# Calculated band gap, electron affinity and ionisation energy for films that contain magnesium

This table holds band gap, electron affinity and ionisation energy of 11 films that contain magnesium. Each value is an HSE06@PBE result from GPAW. Structures come from an earlier relaxation with PBE.

| crystal | crystal structure | film | band gap (eV) | electron affinity (eV) | ionisation energy (eV) |
|---|---|---|---|---|---|
| CaMgF4(010) | Cmmm | 14.3 Å | 8.0 | 2.147 | 10.11 |
| MgBeO2(11-20) | P3m1 | 6.1 Å | 5.1 | 1.858 | 6.97 |
| MgTa2O6(001) | P4_2/mnm | 9.3 Å | 4.6 | 4.286 | 8.90 |
| MgC2(001) | I4/mmm | 5.6 Å | 4.6 | 3.173 | 7.74 |
| MgO(10-10) | wurtzite | 11.5 Å | 4.4 | 2.372 | 6.76 |
| MgCdTe2(11-20) | P3m1 | 4.6 Å | 3.2 | 3.035 | 6.28 |
| MgZn2CdO4(010) | Cm | 6.8 Å | 3.0 | 4.267 | 7.23 |
| MgZnO2(001) | I4_1/amd | 6.5 Å | 2.9 | 3.060 | 5.93 |
| MgCdSe2(10-10) | P6_3mc | 7.5 Å | 2.2 | 4.172 | 6.41 |
| MgSiAs2(010) | Pna2_1 | 4.2 Å | 2.1 | 3.904 | 5.97 |
| CaMgGe(110) | half-Heusler | 9.6 Å | 1.1 | 2.753 | 3.80 |

The ionisation energy ranges from 3.80 eV for CaMgGe(110) to 10.11 eV for CaMgF4(010). The table shows a tendency: a higher ionisation energy goes mostly with a larger band gap. The tendency does not always hold. For MgZn2CdO4(010), the ionisation energy is higher than for MgO(10-10) (7.23 eV against 6.76 eV), and still its band gap is smaller (3.0 eV against 4.4 eV).